Young's modulus, density, mean nearest-neighbour distance and bulk modulus of crystals that contain copper

Here we collect 11 crystals that contain copper together with their Young's modulus, density, mean nearest-neighbour distance and bulk modulus. Every value was calculated with PET-MAD-S 1.6, using UPET.

| crystal | structure | Young's modulus (GPa) | density (g/cm³) | mean nearest-neighbour distance (Å) | bulk modulus (GPa) |
|---|---|---|---|---|---|
| TiCu4W3 | I4mm | 171 | 12.64 | 2.5879 | 178.05 |
| Cu2PtO4 | I4_1/a | 124 | 8.55 | 1.8770 | 129.26 |
| AlCuAg2 | I-4m2 | 63 | 8.43 | 2.7635 | 104.33 |
| Cu3AsP | Cmme | 77 | 6.08 | 2.3272 | 100.25 |
| Y3ScCu4 | Im-3m | 91 | 5.92 | 2.9544 | 72.72 |
| YScCu2 | P4/mmm | 97 | 5.73 | 2.9067 | 76.19 |
| Cu4I3Cl | Cm | 39 | 5.51 | 2.4667 | 47.22 |
| CuPSe | Pnma | 83 | 4.96 | 2.2196 | 72.42 |
| Cu2GeS3 | Cm | 67 | 4.43 | 2.2388 | 72.92 |
| CuAsS2 | Pnma | 52 | 4.24 | 2.2398 | 33.88 |
| MgCu3SeS3 | Pm | 40 | 4.20 | 2.2812 | 74.13 |

The density is highest for TiCu4W3, at 12.64 g/cm³, and lowest for MgCu3SeS3, at 4.20 g/cm³. As a rule of thumb, a higher bulk modulus goes with a higher density in this table, with some exceptions. MgCu3SeS3 and Cu4I3Cl go against the tendency. Although the bulk modulus of MgCu3SeS3 is higher (74.13 GPa versus 47.22 GPa), its density is lower than that of Cu4I3Cl (4.20 g/cm³ versus 5.51 g/cm³). Of the crystals in the table, 3 contain sulfur. Their mean density is 4.29 g/cm³, while that of the others is 7.23 g/cm³.